Change in volume per atom and density of states near the Fermi level for a set of point defects in crystals that contain tin

We used the unnamed code with PBEsol to calculate the change in volume per atom and density of states near the Fermi level of 8 point defects in crystals that contain tin. The table shows the values.

| crystal | crystal structure | defect | change in volume (%) | DOS within 0.4 eV of the Fermi level (states/eV per atom) |
|---|---|---|---|---|
| Si3Ge3Sn2 | Cm | P-doped, cell of 32 atoms | -0.36 | 0.129 |
| InAg6Sn | P4/mmm | Hg-doped, cell of 32 atoms | -0.12 | 0.297 |
| AuSn | NiAs type | 6.25% Ag | 0.05 | 0.334 |
| Si5GeSnC | Cm | Al-doped, cell of 32 atoms | 0.08 | 0.159 |
| Ga3Sn | Cm | Cd-doped, cell of 32 atoms | 0.83 | 0.304 |
| Ti2Sn | P6_3/mmc | Zr-doped, cell of 36 atoms | 0.86 | 0.895 |
| Ni2CuAuSn4 | P2/m | Li-doped, cell of 32 atoms | 0.87 | 0.413 |
| Sr2RuSnO6 | I4/m | Pb-doped, cell of 40 atoms | 2.04 | 0.333 |

Where the change in volume per atom is larger, the density of states near the Fermi level is usually higher too. For Cd-doped Ga3Sn and AuSn with 6.25% Ag the order is not as expected. Cd-doped Ga3Sn has a larger change in volume per atom (0.83 % against 0.05 %) and a lower density of states near the Fermi level (0.304 states/eV per atom against 0.334 states/eV per atom). At 0.895 states/eV per atom, the density of states near the Fermi level of Zr-doped Ti2Sn is the highest in the set. The density of states near the Fermi level of P-doped Si3Ge3Sn2 is the lowest, at 0.129 states/eV per atom.